The data cover 6 point defects in crystals that contain selenium. For each one the table gives the distance to the site's neighbours and change in volume per atom. We calculated them with PET-OMat-S+D3(BJ), using UPET.

| crystal | crystal structure | defect | mean distance to neighbours (Å) | change in volume (%) |
|---|---|---|---|---|
| Bi2Se3 | R-3m | Sr-doped, cell of 35 atoms | 3.0573 | 0.35 |
| GaIn3Te2Se2 | P3m1 | 16.7% Hg | 2.8128 | −1.13 |
| ZrSnSe4 | P-3m1 | 11.1% In | 2.7817 | 0.28 |
| Sn2Se3S | Pc | 12.5% Sb | 2.7147 | −0.44 |
| WSeS | P-6m2 | 25% Cl | 2.5849 | −0.83 |
| TiSn2Se4S2 | P3m1 | 25% Nb | 2.5291 | −3.01 |

The table shows a trend. Where the change in volume per atom is larger, the distance to the site's neighbours is mostly larger. Compare Sn2Se3S with 12.5% Sb and GaIn3Te2Se2 with 16.7% Hg. Sn2Se3S with 12.5% Sb has the larger change in volume per atom, −0.44 % against −1.13 %. But its distance to the site's neighbours is smaller, 2.7147 Å against 2.8128 Å. 3 crystals in the table contain sulfur. Their mean distance to the site's neighbours is 2.6096 Å, against 2.8839 Å for the rest. Sr-doped Bi2Se3 has the largest distance to the site's neighbours in the table, 3.0573 Å. TiSn2Se4S2 with 25% Nb has the smallest distance to the site's neighbours, 2.5291 Å.